We used FLEUR MaX-R8.1 with revPBE to calculate the densities of states near the Fermi level of 14 crystals of space group I4/mmm. The table shows what came out. The geometries were relaxed first, using PBE, and then kept fixed for these calculations. We did not need any calculation for the mean atomic mass, because it comes straight from the formula.

| crystal | mean atomic mass (u) | DOS within 0.2 eV of the Fermi level (states/eV per atom) |
|---|---|---|
| AlCo2Ni | 50.89 | 1.196 |
| Co4Cu3Ag | 66.78 | 0.946 |
| Cu2Ir | 106.44 | 0.905 |
| LaFe2P2 | 62.51 | 0.733 |
| Fe2CoNi2 | 57.60 | 0.653 |
| Nb2V3C5 | 39.87 | 0.544 |
| Al2CoNi2 | 46.06 | 0.530 |
| Al2Ga | 41.23 | 0.418 |
| LaNi2P2 | 63.65 | 0.390 |
| Ta3Nb2C5 | 78.87 | 0.338 |
| LaPd2P2 | 82.74 | 0.312 |
| Zr3Nb2C5 | 51.95 | 0.300 |
| Hf3Nb2C5 | 78.13 | 0.279 |
| MoSi2 | 50.71 | 0.085 |

Of all the crystals in the table, AlCo2Ni has the highest density of states near the Fermi level (1.196 states/eV per atom) and MoSi2 the lowest (0.085 states/eV per atom). We looked for a link between the mean atomic mass and the density of states near the Fermi level, but in this table there is no clear one. We split the table into the 4 crystals that contain cobalt and the others. The mean density of states near the Fermi level is 0.831 states/eV per atom for the first group and 0.430 states/eV per atom for the second.